## Table of band gaps for crystals of two elements

The table lists the band gaps of 12 crystals of two elements, as calculated with HSE03 in VASP 6.6.1. The geometries were taken from an earlier relaxation with PBE. The column of mean atomic mass is taken from the formulae and does not depend on the calculations.

| crystal | structure | mean atomic mass (u) | band gap (eV) |
|---|---|---|---|
| CdS | rock salt | 72 | 1.01 |
| Si5Sn | P31m | 43 | 0.65 |
| Sc2O3 | P-3m1 | 28 | 4.85 |
| BeSe | wurtzite | 44 | 4.00 |
| SnO2 | P3_221 | 50 | 3.15 |
| CO2 | P6_222 | 15 | 7.97 |
| Si3Ge | P-4m2 | 39 | 0.82 |
| Si3Ge | P2/m | 39 | 0.66 |
| HfO2 | fluorite | 70 | 5.12 |
| AlP | zinc blende | 29 | 2.16 |
| AlN | zinc blende | 20 | 4.31 |
| CeO2 | fluorite | 57 | 3.19 |

Values of band gap extend from 0.65 eV, calculated for Si5Sn, up to 7.97 eV, calculated for CO2. In the present data, the band gap and the mean atomic mass are not related in any evident way. The 3 crystals that contain silicon have a mean band gap of 0.71 eV, against 3.97 eV for the remaining ones.